**Minimum direct gap, effective electron mass and effective hole mass across a set of crystals of four elements**

The 8 crystals of four elements in the following table are characterised by their minimum direct gap, effective electron mass and effective hole mass, each value being the result of a calculation with BLYP in SIESTA. It should be said that the structures were not relaxed in these calculations but had been relaxed beforehand with PBEsol.

```
crystal             minimum direct gap (eV)  electron mass (mₑ)  hole mass (mₑ)
Si2GeSnO8 (Imm2)                      2.541                 0.3             1.4
Rb2TaNbO6 (Pm)                        2.463                 0.6             1.7
BaZrAl2O6 (P4/mmm)                    2.195                 0.6             2.2
KLaHf2O6 (Amm2)                       3.784                 0.7             1.4
KLaZr2O6 (Amm2)                       3.517                 0.7             1.4
CaSc2ZrO6 (R32)                       3.231                 0.8             0.8
SrCaHf2O6 (I-42m)                     4.274                 0.8             0.9
Ti2NiPtGe2 (R3m)                      1.250                 2.7             1.0
```

The effective hole masses range from 0.8 mₑ for CaSc2ZrO6 up to 2.2 mₑ for BaZrAl2O6. The effective hole mass and the effective electron mass tend to run in opposite directions: where the effective hole mass is larger, the effective electron mass is mostly smaller. Compare Rb2TaNbO6 and Si2GeSnO8. Although the effective hole mass of Rb2TaNbO6 is larger (1.7 mₑ against 1.4 mₑ), its effective electron mass (0.6 mₑ) is larger than the 0.3 mₑ of Si2GeSnO8.

Whether all of these crystals can be made is not something these calculations can tell, and several of them are known only on paper.